Films with (110) faces: electron affinity, ionisation energy and minimum direct gap

The values in the table are not measured but calculated: electron affinity, ionisation energy and minimum direct gap for 10 films with (110) faces, obtained with PBE in GPAW. The crystal structures used here had been relaxed beforehand with LDA.

\begin{tabular}{lrrrrr}
\hline
crystal & crystal structure & film & electron affinity (eV) & ionisation energy (eV) & minimum direct gap (eV) \\
\hline
Sn(110) & diamond & 11.8 Å, H-capped & 4.0 & 4.4 & 0.50 \\
In3AsP2(110) & – & 12 Å, As at the surface & 3.8 & 4.9 & 1.06 \\
ZnSnP2(110) & I-42d & 3.9 Å & 4.1 & 5.3 & 1.50 \\
CsCl(110) & – & 8 Å, Cs at the surface & 0.9 & 5.4 & 4.45 \\
CsRb2Cl3(110) & – & 8 Å, Rb at the surface & 1.3 & 5.6 & 4.30 \\
CdO(110) & zinc blende & 7.1 Å & 5.1 & 5.7 & 0.60 \\
ZrSnS4(110) & Imma & 5.1 Å & 5.0 & 6.0 & 1.05 \\
CsTl2Cl3(110) & – & 8 Å, Tl at the surface & 3.7 & 6.0 & 2.79 \\
CaF2(110) & fluorite & 9.4 Å & 0.8 & 6.6 & 5.74 \\
SiO2(110) & rutile & 14.7 Å & 3.9 & 7.8 & 3.97 \\
\hline
\end{tabular}

If we order the crystals by electron affinity, the minimum direct gap mostly falls along the list. Check ZrSnS4(110) and Sn(110) for yourself. ZrSnS4(110) has the larger electron affinity (5.0 eV, against 4.0 eV for Sn(110)), yet its minimum direct gap (1.05 eV) is larger than that of Sn(110) (0.50 eV). If we separate the 3 crystals that contain tin from the rest, the mean minimum direct gap is 1.02 eV for the first group and 3.27 eV for the second. Looking down the minimum direct gap column, the largest value belongs to CaF2(110) (5.74 eV) and the smallest to Sn(110) (0.50 eV).